Calculated band gaps for crystals that contain lithium

The table holds calculated band gaps. It covers 6 crystals that contain lithium. The calculations used HSE06@PBE in GPAW. A relaxation with PBEsol preceded these calculations. The mean atomic mass is not a calculated result. It follows from the formula.

```
crystal    structure  band gap (eV)  mean atomic mass (u)
Li3AgBr4       Pm-3m            2.5                    56
RbLiTa2O6       Pmm2            4.0                    55
NaLiP2Se4         Cm            0.4                    51
SrLiAlF6        P312            9.7                    26
NaLiCl2         Amm2            6.3                    25
Li2CO3          C2/m            6.6                    12
```

There is a negative tendency. Where the mean atomic mass is higher, the band gap is mostly smaller. Not every pair fits. For Li3AgBr4 the mean atomic mass is 56 u and the band gap is 2.5 eV. For NaLiP2Se4 they are 51 u and 0.4 eV. The band gap of Li3AgBr4 is larger, although its mean atomic mass is higher. The band gap is largest for SrLiAlF6, 9.7 eV, and smallest for NaLiP2Se4, 0.4 eV.